Using PBEsol as implemented in VASP, we obtain the formation energy, mean nearest-neighbour distance and density of 15 crystals that contain lead, shown in the table. Only the mean atomic mass derives from the formula itself, not from the calculations.

| crystal | structure | formation energy (eV/atom) | mean nearest-neighbour distance (Å) | mean atomic mass (u) | density (g/cm³) |
|---|---|---|---|---|---|
| Si3Ge2SnPb2C4 | P1 | 0.634 | 2.061 | 67.6 | 6.6 |
| IrPb | CsCl type | 0.613 | 2.900 | 199.7 | 17.7 |
| GeSnPb2 | R3m | 0.246 | 2.781 | 151.4 | 7.3 |
| AgPb3 | P6_3/mmc | 0.106 | 3.279 | 182.4 | 11.4 |
| ZnPbSbAs | I2_12_12_1 | 0.070 | 2.574 | 117.3 | 6.7 |
| AgSn2Pb2 | Ccc2 | 0.028 | 2.894 | 151.9 | 9.5 |
| Sn3PbSe8 | Cmmm | −0.073 | 2.682 | 99.6 | 5.9 |
| RhPb2 | I4/mcm | −0.086 | 2.886 | 172.4 | 13.2 |
| Sn3PbTeSe2S | Pmmm | −0.420 | 2.949 | 110.1 | 6.7 |
| Zn3Pb5O8 | Imm2 | −1.122 | 2.100 | 85.0 | 7.5 |
| Sn2PbO4 | P4_2/mbc | −1.167 | 2.165 | 72.7 | 6.8 |
| SnPbBiSbCl2O4 | Cm | −1.353 | 2.398 | 79.2 | 7.2 |
| Ga2PbO4 | Ama2 | −1.732 | 1.905 | 58.7 | 6.5 |
| CaTi2PbO6 | R3m | −2.812 | 1.989 | 43.9 | 6.1 |
| SrZrTiPbO6 | P4mm | −2.903 | 2.082 | 53.0 | 6.7 |

The data show a broad trend in which the mean nearest-neighbour distance is larger where the mean atomic mass is higher. RhPb2 departs from this trend: its mean atomic mass is higher than that of Sn3PbTeSe2S (172.4 u against 110.1 u), yet its mean nearest-neighbour distance is smaller (2.886 Å against 2.949 Å). With 3.279 Å, AgPb3 tops the table in mean nearest-neighbour distance, and Ga2PbO4 comes last with 1.905 Å.